# Results for films with (010) faces: density of states near the Fermi level and maximum atomic spin moment

The table lists the density of states near the Fermi level and maximum atomic spin moment of 9 films with (010) faces. All values come from calculations with r2SCAN in the unnamed plane-wave code. The crystal structures come from an earlier relaxation with a different method, PBEsol.

```
crystal            crystal structure                     film  DOS within 0.2 eV of the Fermi level (states/eV per atom)  max. spin moment of an atom (μB)
Fe2Ni(010)                      Immm                    5.1 Å                                                       0.98                              3.10
MnCoP(010)                      Pnma                    3.4 Å                                                       0.72                              3.36
FeCoCu(010)                        –   8 Å, Cu at the surface                                                       0.60                              2.81
ScMnNi2P2(010)                Pmc2_1                   13.7 Å                                                       0.54                              3.53
Zr2Ti2VN5(010)                  Imm2                    6.5 Å                                                       0.47                              1.37
Fe3Co2Ni5B10(010)                  –   7 Å, Co at the surface                                                       0.44                              1.48
FeNiB2(010)                        –   7 Å, Fe at the surface                                                       0.39                              2.28
Ti2Ru2SeO7(010)                    –  13 Å, Se at the surface                                                       0.38                              1.09
Ti3CrN4(010)                    C2/m                    4.4 Å                                                       0.38                              2.00
```

The table places ScMnNi2P2(010) at the top in maximum atomic spin moment with 3.53 μB and Ti2Ru2SeO7(010) at the bottom with 1.09 μB. A higher density of states near the Fermi level generally goes along with a larger maximum atomic spin moment in this table, although the trend is not strict.

Against the trend, the maximum atomic spin moment of Fe2Ni(010) is smaller than that of ScMnNi2P2(010), 3.10 μB against 3.53 μB, although its density of states near the Fermi level is higher, 0.98 states/eV per atom against 0.54 states/eV per atom. Among the crystals that contain titanium, 3 in number, the maximum atomic spin moment averages 1.49 μB. Among the rest it averages 2.76 μB.